# Densities of states near the Fermi level across crystals that contain carbon, calculated values

For 14 crystals that contain carbon I calculated the densities of states near the Fermi level with rev-vdW-DF2 in Quantum ESPRESSO. The results are in the table that follows. Mean atomic mass is fixed by the formula, so it is not a result of these calculations.

| crystal | mean atomic mass (u) | DOS within 0.2 eV of the Fermi level (states/eV per atom) |
|---|---|---|
| Sn3C2 (R3m) | 76 | 0.20 |
| Si3GePb2C4 (P3m1) | 62 | 0.15 |
| SiC (NiAs type) | 20 | 0.12 |
| CrBC (R-3m) | 25 | 0.68 |
| Ge2C3 (R3m) | 36 | 0.13 |
| Ta2Si3GeC4 (P3m1) | 57 | 0.47 |
| Zr2Si3GeC4 (P3m1) | 39 | 0.17 |
| BeAg2SiC2 (P-6m2) | 46 | 0.28 |
| Si3Ge2PbC2 (R3m) | 58 | 0.19 |
| Zr2Mo3Sn2C3 (P3m1) | 74 | 0.67 |
| CrPC (R-3m) | 32 | 0.67 |
| Al2TlSbC (P4mm) | 78 | 0.44 |
| Pb3C5 (Cm) | 85 | 0.22 |
| Hf2Si3GeC4 (R3m) | 56 | 0.18 |

Knowing the mean atomic mass of a crystal in this set tells me little about its density of states near the Fermi level.

Some of these crystals exist only on paper, and calculations like these do not show which of them can be made.